### Sheets that contain tellurium: mean nearest-neighbour distance and energy above the bulk

Here we report the mean nearest-neighbour distance and energy above the bulk for 11 sheets that contain tellurium, all calculated with PET-OMat-S+D3(BJ) using UPET.

| crystal | form | mean nearest-neighbour distance (Å) | energy above the bulk (J/m²) |
|---|---|---|---|
| Mo2TeSe3 | single layer | 2.560 | 0.56 |
| Ga2In4TeSe5 | single layer | 2.602 | 0.30 |
| AlTe | single layer | 2.606 | 0.26 |
| WTeSe | single layer | 2.608 | 0.59 |
| SbAsTeSe2 | 3 layers | 2.781 | 0.39 |
| ScBiTe2S | single layer | 2.874 | 0.59 |
| Bi2Sb4Te3Se6 | single layer | 2.875 | 0.37 |
| Bi4TeSe5 | single layer | 2.916 | 0.35 |
| BiSb3Te5Se | single layer | 2.969 | 0.40 |
| Bi4AsTe4Cl | single layer | 3.014 | 0.41 |
| BiSb3Te6 | single layer | 3.021 | 0.38 |

The mean nearest-neighbour distance hardly separates ScBiTe2S (2.874 Å) from Bi2Sb4Te3Se6 (2.875 Å), yet their energies above the bulk differ clearly, at 0.59 J/m² and 0.37 J/m². In these data, the energy above the bulk does not follow the mean nearest-neighbour distance in any clear way.